**Table of formation energy, density and volume per atom for crystals of space group Imm2 that contain selenium**

Using SevenNet-l3i5 as implemented in SevenNet, the formation energy, density and volume per atom were computed for 11 crystals of space group Imm2 that contain selenium. The table summarizes these values.

| crystal | formation energy (eV/atom) | density (g/cm³) | volume per atom (Å³) |
|---|---|---|---|
| Cu2GeSe3 | -0.2501 | 5.4 | 22.27 |
| Zn3Se2S | -0.7465 | 4.8 | 22.47 |
| Zn3TeSe2 | -0.6251 | 5.2 | 25.50 |
| Mg5TeSe2S2 | -1.2239 | 2.9 | 26.54 |
| Mg7Te2Se2S3 | -1.1901 | 3.0 | 27.02 |
| Sc2GeTe3Se | -0.8994 | 5.3 | 27.94 |
| Cd5TeSe2S2 | -0.5918 | 5.1 | 29.45 |
| Hg5TeSe2S2 | -0.1606 | 7.4 | 30.35 |
| GeBi2Te2Se2 | -0.1655 | 6.8 | 31.72 |
| Cd3TeSe2 | -0.5693 | 5.4 | 31.93 |
| Hg3TeSe2 | -0.1906 | 7.5 | 32.86 |

In general, the formation energy is higher where the density is higher, with some exceptions. The comparison of Sc2GeTe3Se with Cd5TeSe2S2 runs against this pattern. Although Sc2GeTe3Se has a higher density (5.3 g/cm³ versus 5.1 g/cm³), its formation energy of -0.8994 eV/atom is lower than that of Cd5TeSe2S2 (-0.5918 eV/atom). Of all the entries, Mg5TeSe2S2 shows the lowest formation energy and Hg5TeSe2S2 the highest, with values of -1.2239 eV/atom and -0.1606 eV/atom respectively.